In the table, calculated values of the density and volume per atom are given for 13 crystals that contain nitrogen. The calculations were performed with GPAW 26.7.0 at the PBEsol level. The mean atomic mass is not a result of the calculations but follows directly from the chemical formula.

| crystal | mean atomic mass (u) | density (g/cm³) | volume per atom (Å³) |
|---|---|---|---|
| ZrTiNbN3 (I4mm) | 46 | 7.171 | 10.58 |
| MnNF (Pmn2_1) | 29 | 5.046 | 9.65 |
| Ge3Sn3N8 (C2) | 49 | 6.308 | 12.90 |
| Hf2Si2GeSnN8 (Pm) | 51 | 6.176 | 13.76 |
| GaN (WC type) | 42 | 6.881 | 10.10 |
| Y2ScAlN4 (P2/m) | 38 | 5.270 | 12.04 |
| B3SbAs2N2 (P3m1) | 42 | 5.439 | 12.67 |
| Ti3GeN4O2 (P1) | 30 | 3.176 | 15.91 |
| InBSbN (P3m1) | 65 | 6.385 | 17.00 |
| GeSn2N4 (P2_1/m) | 52 | 5.732 | 15.15 |
| HgCN2 (R-3m) | 60 | 7.187 | 13.90 |
| ZrSiN2O (Cc) | 33 | 3.538 | 15.33 |
| Cu2IrReN6 (R-3) | 59 | 9.691 | 10.10 |

Where the density is higher, the mean atomic mass is mostly higher too. A departure from this tendency is seen for GaN and GeSn2N4. Although the density of GaN (6.881 g/cm³) is higher than that of GeSn2N4 (5.732 g/cm³), its mean atomic mass is lower, at 42 u against 52 u.

The volume per atom of GeSn2N4 is 15.15 Å³, against 10.10 Å³ for GaN. Because density is the mean atomic mass divided by the volume per atom, this larger volume makes GeSn2N4 the less dense crystal, even though its atoms are the heavier. An exception is likewise recorded for ZrTiNbN3 relative to Hf2Si2GeSnN8. The higher density belongs to ZrTiNbN3, at 7.171 g/cm³ against 6.176 g/cm³, yet a mean atomic mass of 46 u is obtained for ZrTiNbN3, which is lower than the 51 u of Hf2Si2GeSnN8. Although heavier atoms are found in Hf2Si2GeSnN8 than in ZrTiNbN3, Hf2Si2GeSnN8 is the less dense of the two. This is explained by the space the atoms occupy: the volume per atom is 13.76 Å³ for Hf2Si2GeSnN8 against 10.58 Å³ for ZrTiNbN3. As density is the mean atomic mass divided by the volume per atom, the larger volume outweighs the heavier atoms. The highest density in the table is found for Cu2IrReN6 (9.691 g/cm³), and the lowest for Ti3GeN4O2 (3.176 g/cm³).